For 10 films that contain carbon, the electron affinity and minimum direct gap were calculated with WC, using SIESTA 5.4.2, and are collected in the table that follows. The crystal structures used here had previously been relaxed with PBE.

```
crystal            crystal structure             film  electron affinity (eV)  minimum direct gap (eV)
HgSnCO(11-20)                    R3m           10.9 Å                   4.598                      0.4
Si4Ge2SnC3(11-20)                R3m            3.5 Å                   4.043                      0.7
TiSiC2(11-20)                   P3m1            6.4 Å                   3.509                      0.9
HfSiC2(11-20)                    R3m            9.9 Å                   2.748                      0.9
Si2GeC(11-20)                    R3m            3.5 Å                   4.152                      1.0
Si2Ge2SnC(100)                  Imm2            3.8 Å                   4.049                      1.1
CaBe2CS(11-20)                  P3m1            5.1 Å                   1.900                      1.3
SnC(110)                 zinc blende  5.4 Å, H-capped                   2.350                      2.6
SiC(10-10)                    P6_3mc  8.1 Å, H-capped                   2.316                      2.7
KCaCO3F(11-20)                 P-6m2           10.3 Å                   1.061                      4.4
```

A general tendency may be observed here: the larger the minimum direct gap, the smaller, as a rule, the electron affinity. The tendency does not hold in every case. Compare Si2Ge2SnC(100) and HfSiC2(11-20): the former has the larger minimum direct gap (1.1 eV against 0.9 eV), but its electron affinity is larger (4.049 eV against 2.748 eV). The tendency also fails for Si2GeC(11-20) compared with Si4Ge2SnC3(11-20). The minimum direct gap of Si2GeC(11-20) is larger, 1.0 eV as opposed to 0.7 eV, yet Si2GeC(11-20) has the larger electron affinity, 4.152 eV as against 4.043 eV. Of the crystals in the table, KCaCO3F(11-20) has the largest minimum direct gap, at 4.4 eV, and HgSnCO(11-20) the smallest, at 0.4 eV.